**Crystals of three elements compared by shear modulus and volume per atom**

Calculations with r2SCAN+D3(BJ) in the unnamed plane-wave code supplied the shear modulus and volume per atom for the 12 crystals of three elements listed here.

| crystal | structure | shear modulus (GPa) | volume per atom (Å³) |
|---|---|---|---|
| Te2H16C11 | P-1 | 4.34 | 10.26 |
| InAgS2 | I-42d | 13.92 | 24.22 |
| Ti3Te4S2 | P1 | 16.48 | 25.19 |
| Th2Se3S3 | Pm | 16.88 | 27.52 |
| SbAsTe3 | C2/m | 19.93 | 30.67 |
| ScSiS3 | P-31m | 21.08 | 21.21 |
| LaIO | P4/nmm | 22.46 | 26.40 |
| HfMoS4 | P-6m2 | 26.86 | 19.89 |
| GaInSb2 | P-4m2 | 27.20 | 31.44 |
| Zn3CdS4 | P-43m | 28.72 | 20.60 |
| WMoS4 | P-6m2 | 43.00 | 17.93 |
| La2ReO5 | P4/n | 58.99 | 14.54 |

In this table, the volume per atom and the shear modulus show no clear relation to each other. The highest shear modulus in the table belongs to La2ReO5 (58.99 GPa), the lowest to Te2H16C11 (4.34 GPa). For the 3 members of the table that contain tellurium, the mean shear modulus comes to 13.58 GPa. The other crystals reach a mean of 28.79 GPa.